### Shear modulus and lattice parameter a for crystals of space group P6_3/mmc that contain germanium

Here we look at 7 crystals of space group P6_3/mmc that contain germanium. Their shear modulus and lattice parameter a were calculated with r2SCAN, using the unnamed plane-wave code, and are collected in the table.

```
crystal  shear modulus (GPa)  a (Å)
Al2GeC                    75  3.084
Ti2InGe                   48  3.504
Ge                        55  3.996
LiAuGe                    21  4.416
TaGe                      22  4.444
LiAgGe                    21  4.480
Sc2Ge                     35  4.775
```

If we order the crystals by shear modulus, the lattice parameter a mostly falls along the list. A case that runs against it is Sc2Ge, whose shear modulus of 35 GPa exceeds the 21 GPa of LiAuGe, while its lattice parameter a of 4.775 Å is larger than the value for LiAuGe, 4.416 Å.